### Results for crystals of space group P6/mmm, mean nearest-neighbour distances

Below you'll find mean nearest-neighbour distances of 14 crystals of space group P6/mmm, as calculated with vdW-DF-cx in SIESTA 5.4.2. Mean atomic mass in the table comes from the formula, not from the calculations.

| crystal | mean atomic mass (u) | mean nearest-neighbour distance (Å) |
|---|---|---|
| TlBi2 | 207.45 | 3.3300 |
| In2Tl | 144.67 | 3.1744 |
| WSe3 | 105.19 | 2.4735 |
| AgRu3Si2 | 77.88 | 2.5390 |
| YRu3Si2 | 74.71 | 2.5498 |
| WS3 | 70.00 | 2.3355 |
| CaZn5 | 61.16 | 2.6473 |
| CaZn3Cu2 | 60.55 | 2.6194 |
| WO3 | 57.96 | 1.9106 |
| HfBe5 | 37.26 | 2.2353 |
| CaAl2 | 31.35 | 2.8539 |
| VB2 | 24.19 | 1.9195 |
| ScBe5 | 15.00 | 2.2636 |
| NaC12 | 12.86 | 1.5424 |

In general, a higher mean atomic mass comes with a larger mean nearest-neighbour distance in this table. An exception shows up with WSe3, whose mean atomic mass of 105.19 u is higher than that of CaAl2 (31.35 u). Its mean nearest-neighbour distance, 2.4735 Å, is nonetheless smaller than the 2.8539 Å of CaAl2.

Each heavier member of the group gives a larger value of mean nearest-neighbour distance: WO3 1.9106 Å, WS3 2.3355 Å, WSe3 2.4735 Å. TlBi2 has the largest mean nearest-neighbour distance here (3.3300 Å), and NaC12 the smallest (1.5424 Å).